Defect formation energy and gap between filled and empty levels of tellurium vacancies

All values in this table were calculated with PBE, using Quantum ESPRESSO. It covers the defect formation energy and gap between filled and empty levels of 9 tellurium vacancies.

\begin{tabular}{lrrrr}
\hline
crystal & crystal structure & defect & defect formation energy (eV) & gap between filled and empty levels (eV) \\
\hline
Cd2TeS & P-4m2 & Te vacancy, cell of 31 atoms & 2.099 & 0.913 \\
CdPb5Te6 & C2/m & Te vacancy (next to 6 Pb), cell of 23 atoms & 1.988 & 0.051 \\
ReTeS & F-43m & Te vacancy, cell of 23 atoms & 2.239 & 0.000 \\
GeBiSbTe4 & – & Te vacancy (next to 3 Bi and 3 Ge), sheet, cell of 27 atoms & 1.865 & 0.053 \\
Hg4Te3Se & R3m & Te vacancy (site 3 of 3), cell of 31 atoms & 1.687 & 0.000 \\
BiSbTe2Se & – & Te vacancy (next to 2 Bi and 1 Sb), sheet, cell of 19 atoms & 1.300 & 0.546 \\
MgTe & wurtzite & Te vacancy, cell of 35 atoms & 3.591 & 1.501 \\
BiSbTe2S & – & Te vacancy (next to 1 Bi and 2 Sb), sheet, cell of 19 atoms & 1.427 & 0.681 \\
CaTe & rock salt & Te vacancy, cell of 31 atoms & 4.045 & 0.243 \\
\hline
\end{tabular}

Across these crystals, the gap between filled and empty levels gave no useful indication of the defect formation energy.

All defects were neutral, and their energies referred to atoms exchanged with the pure elements.